Crystals of space group I4/mmm compared by volume per atom, elastic constant C11 and bulk modulus

For 10 crystals of space group I4/mmm, the volume per atom, elastic constant C11 and bulk modulus were computed at the r2SCAN level with the unnamed code. The table gives the results.

```
crystal,volume per atom (Å³),C11 (GPa),bulk modulus (GPa)
Ti2MoN3,9.7,514,313
Ba8As4H2O,31.0,70,39
Sc2Al4FeGe2,16.9,183,102
TaAl3,15.6,271,143
VSi2,12.6,258,186
Cu2PbS2,17.9,136,79
NbAl5Pt2,15.3,227,147
Cr2Ga,12.3,363,209
Ba2Fe2H2Se2O,19.0,116,60
Na4MgTe2Cl2,25.7,55,29
```

No crystal in the table exceeds the volume per atom of Ba8As4H2O, and none falls below that of Ti2MoN3. As the bulk modulus grows, the volume per atom tends to fall, though not in every case. Compare Ba8As4H2O and Na4MgTe2Cl2: the bulk modulus is 39 GPa for Ba8As4H2O and 29 GPa for Na4MgTe2Cl2, while the volume per atom is 31.0 Å³ and 25.7 Å³. Against the tendency, the volume per atom of Ba8As4H2O is larger.